Crystals that contain phosphorus: effective electron mass and effective hole mass

All values in the table are calculated results: the effective electron mass and effective hole mass of 9 crystals that contain phosphorus, obtained with revPBE in SIESTA. All crystal structures come from an earlier relaxation with PBEsol.

| crystal | structure | electron mass (mₑ) | hole mass (mₑ) |
|---|---|---|---|
| Al2GaIn3As3P3 | Cm | 0.090 | 0.18 |
| AlInP2 | R3m | 0.328 | 0.27 |
| AlP | zinc blende | 0.333 | 0.35 |
| B2SbP | R3m | 0.310 | 0.26 |
| GaInP2 | R3m | 0.102 | 0.19 |
| GaP | zinc blende | 0.318 | 0.22 |
| Ga4In2AsP5 | Cm | 0.123 | 0.22 |
| B4Sb2AsP | R3m | 0.321 | 0.24 |
| Si2P2O | Cmc2_1 | 0.427 | 0.71 |

- The effective electron mass ranges from 0.090 mₑ for Al2GaIn3As3P3 up to 0.427 mₑ for Si2P2O.
- In general, the effective hole mass and the effective electron mass go up together, although not in every case.
- One case that goes against this is B2SbP compared with GaP. With an effective hole mass of 0.26 mₑ against 0.22 mₑ, B2SbP has the larger effective hole mass, but its effective electron mass of 0.310 mₑ is smaller than the 0.318 mₑ of GaP.
- We split the table into the 4 crystals that contain gallium and the others. The mean effective electron mass is 0.158 mₑ for the first group and 0.344 mₑ for the second.